## Computed formation energy, mean nearest-neighbour distance and lattice parameter b for crystals of space group Imma

Using Quantum ESPRESSO with LDA, the formation energy, mean nearest-neighbour distance and lattice parameter b were computed for 6 crystals of space group Imma. The table below summarises the results. The mean atomic mass was determined from the chemical formula and not from the calculations. It should be kept in mind that calculations of this kind did not establish that each crystal could be prepared, and some existed only in theory.

```
crystal	formation energy (eV/atom)	mean nearest-neighbour distance (Å)	mean atomic mass (u)	b (Å)
HgPtPb	-0.07	2.79	200.96	6.427
CdPtPb	-0.15	2.78	171.56	6.209
WMoO6	-2.34	1.81	46.97	7.457
LiNbCrO4	-2.52	1.94	30.83	5.927
LiNbFeO4	-2.31	1.98	31.38	6.081
LiNbMnO4	-2.38	1.95	31.25	6.029
```

Of the crystals in the table, HgPtPb had the largest mean nearest-neighbour distance, at 2.79 Å, and WMoO6 the smallest, at 1.81 Å. The table showed a tendency for the formation energy to be higher in crystals where the mean nearest-neighbour distance was larger. Compared with WMoO6, LiNbCrO4 had a larger mean nearest-neighbour distance, 1.94 Å against 1.81 Å, and yet a lower formation energy, −2.52 eV/atom against −2.34 eV/atom, contrary to the tendency.